# Calculated maximum atomic spin moment and gap between filled and empty levels of cobalt-doped crystals that contain oxygen

The table lists the maximum atomic spin moment and gap between filled and empty levels of 8 cobalt-doped crystals that contain oxygen. All values were calculated with r2SCAN in VASP.

| crystal | crystal structure | defect | max. spin moment of an atom (μB) | gap between filled and empty levels (eV) |
|---|---|---|---|---|
| SnO2 | P4_2/mnm | Co-doped, cell of 24 atoms | 0.885 | 0.73 |
| LiIO3 | P6_3 | Co-doped, cell of 30 atoms | 1.960 | 0.39 |
| ZnO | wurtzite | Co-doped, cell of 48 atoms | 2.609 | 0.14 |
| FeBO3 | R-3c | Co-doped, cell of 40 atoms | 4.105 | 0.00 |
| LiBO2 | I-42d | Co-doped, cell of 32 atoms | 2.937 | 1.02 |
| GaInO3 | P6_3/mmc | Co-doped, cell of 40 atoms | 3.004 | 0.00 |
| BiFeO3 | R3c | Co-doped, cell of 30 atoms | 3.954 | 0.00 |
| CrFeO3 | R-3 | Co-doped, cell of 40 atoms | 4.006 | 0.00 |

The table shows a tendency. The maximum atomic spin moment mostly falls as the gap between filled and empty levels grows. Co-doped LiBO2 and Co-doped LiIO3 go against this tendency. The gap between filled and empty levels of Co-doped LiBO2 is larger, at 1.02 eV against 0.39 eV. Yet its maximum atomic spin moment is larger, at 2.937 μB against 1.960 μB.